### Ionisation energy, band gap and electron affinity of films with (110) faces

The table lists ionisation energy, band gap and electron affinity for 6 films with (110) faces, calculated with PBE in SIESTA.

| crystal | crystal structure | film | ionisation energy (eV) | band gap (eV) | electron affinity (eV) |
|---|---|---|---|---|---|
| AlN(110) | rock salt | 8.6 Å | 4.45 | 0.967 | 3.5 |
| CoMoSi(110) | half-Heusler | 7.8 Å | 4.47 | 0.000 | 4.4 |
| SiC(110) | zinc blende | 15.4 Å, H-capped | 5.07 | 1.691 | 3.4 |
| Si(110) | diamond | 11.6 Å, H-capped | 4.73 | 1.027 | 3.7 |
| SiGe(110) | zinc blende | 4.0 Å, H-capped | 4.99 | 2.256 | 2.7 |
| SrCl2(110) | fluorite | 22.0 Å | 6.01 | 4.864 | 1.1 |

- On the whole, electron affinity runs against band gap: the larger the band gap, the smaller the electron affinity, with exceptions.
- Si(110) and AlN(110) go against this: Si(110) has the larger band gap (1.027 eV against 0.967 eV) but the larger electron affinity (3.7 eV against 3.5 eV).
- Band gap is largest for SrCl2(110) (4.864 eV) and smallest for CoMoSi(110) (0.000 eV).